Let's look at 9 crystals that contain aluminium. We use VASP 6.6.1 with PBEsol to calculate their mean nearest-neighbour distance and density, and the table sums them up. One column is not a calculated result: the mean atomic mass, which we read off the formula.

| crystal | mean atomic mass (u) | mean nearest-neighbour distance (Å) | density (g/cm³) |
|---|---|---|---|
| LiAlS2 (Pmmm) | 25 | 2.37 | 1.9 |
| Al3InN4 (R-3m) | 31 | 2.08 | 5.6 |
| AlInB2P4 (Amm2) | 36 | 2.13 | 3.6 |
| LaLuAl2O6 (P4/mmm) | 46 | 1.99 | 7.6 |
| AlFe3Co2Ni2 (I4mm) | 54 | 2.42 | 8.0 |
| Al2GaIn3P6 (P3m1) | 54 | 2.43 | 4.0 |
| K2AlIn (F-43m) | 55 | 3.34 | 3.2 |
| TbYAl4 (P6/mmm) | 59 | 2.79 | 4.8 |
| Al4Pt3Rh (R3) | 100 | 2.55 | 11.6 |

Mean atomic mass and mean nearest-neighbour distance tend to move together here: a higher mean atomic mass usually comes with a larger mean nearest-neighbour distance. Compare LaLuAl2O6 with LiAlS2. With 46 u against 25 u, LaLuAl2O6 has the higher mean atomic mass, yet its mean nearest-neighbour distance of 1.99 Å comes out smaller than the 2.37 Å we find for LiAlS2. The same thing happens with Al4Pt3Rh and K2AlIn. Going from K2AlIn to Al4Pt3Rh, the mean atomic mass rises from 55 u to 100 u, and still the mean nearest-neighbour distance of Al4Pt3Rh, at 2.55 Å, is smaller than the 3.34 Å of K2AlIn. The mean nearest-neighbour distance runs from 1.99 Å for LaLuAl2O6 up to 3.34 Å for K2AlIn.